Here we look at 9 crystals of space group Pnc2. For each one, the table gives the lattice parameter b and lattice parameter a, calculated with SevenNet-0 using SevenNet 0.13.0.

```
crystal  b (Å)  a (Å)
ZrHfO4    4.96   5.29
HfSnO4    4.88   5.28
ZrTiO4    4.83   5.10
NbMnC     4.80   5.14
HfGeO4    4.73   5.01
GeSnO4    4.62   5.06
TaAlO4    4.61   4.90
TiGeO4    4.52   4.89
SiGeO4    4.23   4.69
```

Crystals with a larger lattice parameter a mostly have a larger lattice parameter b as well. Here is one case that does not fit: the lattice parameter a is 5.14 Å for NbMnC and 5.10 Å for ZrTiO4, while the lattice parameter b is 4.80 Å for NbMnC and 4.83 Å for ZrTiO4, so NbMnC has the smaller lattice parameter b of the two. The largest lattice parameter a belongs to ZrHfO4 (5.29 Å), and the smallest to SiGeO4 (4.69 Å). If you take only the 3 crystals that contain hafnium, their lattice parameter a averages 5.19 Å, compared with 4.96 Å for the rest.